Crystals of space group Pm-3m compared by entropy at 298 K and volume per atom

Here we compare entropy at 298 K and volume per atom for 13 crystals of space group Pm-3m. The values come from calculations with r2SCAN, run in VASP 6.6.1. Unlike the other values, the mean atomic mass is not computed. It is read off the formula.

```
crystal,entropy at 298 K (J/(K·mol of atoms)),volume per atom (Å³),mean atomic mass (u)
Sc3InO,28,17.5,53.14
Sc3AlO,24,16.8,35.57
Sc3GaO,27,16.4,44.12
NiPt3Si8,26,15.3,72.38
NiIr3Si8,25,14.7,71.67
Ca3PbF8,26,14.4,39.95
Ni3PtSi8,23,13.8,49.65
Ni3IrSi8,21,13.5,49.41
Ca3CdF8,23,13.4,32.05
TiGa3N4,20,9.7,39.13
Ti3GaN4,18,9.6,33.67
Ti3AlN4,15,9.3,28.33
TiAl3N4,12,8.7,23.11
```

- Entropy at 298 K and volume per atom tend to move together. Where the entropy at 298 K is higher, the volume per atom is mostly larger.
- Not every crystal fits. Ca3PbF8 has a higher entropy at 298 K than Sc3AlO (26 J/(K·mol of atoms) against 24 J/(K·mol of atoms)), but a smaller volume per atom (14.4 Å³ against 16.8 Å³).
- Compare the two ends. Sc3InO shows the highest entropy at 298 K, 28 J/(K·mol of atoms). TiAl3N4 shows the lowest entropy at 298 K, 12 J/(K·mol of atoms).